The table holds 8 films that contain calcium. It lists their ionisation energy, electron affinity, surface energy and band gap. Quantum ESPRESSO 7.5 was used to compute these with PBEsol.

| crystal | crystal structure | film | ionisation energy (eV) | electron affinity (eV) | surface energy (J/m²) | band gap (eV) |
|---|---|---|---|---|---|---|
| CaGeN2(110) | I-42d | 3.8 Å | 4.41 | 2.7 | 1.415 | 1.67 |
| CaC2(110) | I4/mmm | 13.5 Å | 4.91 | 3.8 | 0.427 | 1.14 |
| CaMg2Bi2(11-20) | P-3m1 | 4.7 Å | 4.54 | 3.3 | 0.540 | 1.22 |
| CaPbS2(11-20) | R-3m | 6.1 Å | 3.91 | 3.6 | 0.837 | 0.34 |
| Ca3BN3(110) | P4/mmm | 12.5 Å | 2.75 | 2.1 | 0.661 | 0.69 |
| CaF2(001) | Pnma | 10.4 Å | 7.76 | 1.2 | 0.530 | 6.60 |
| SrCa2F6(10-10) | P-3m1 | 13.6 Å | 7.11 | 1.3 | 0.736 | 5.79 |
| Ca2ZrSnS6(010) | P2_1/c | 10.5 Å | 6.05 | 5.2 | 0.589 | 0.88 |

The band gap mostly grows with the ionisation energy. A few crystals may break this pattern. An exception: Ca2ZrSnS6(010) has an ionisation energy of 6.05 eV, above the 4.41 eV of CaGeN2(110). Its band gap, 0.88 eV, is smaller than the 1.67 eV of CaGeN2(110). CaF2(001) has the largest band gap in the table, at 6.60 eV. CaPbS2(11-20) has the smallest, at 0.34 eV.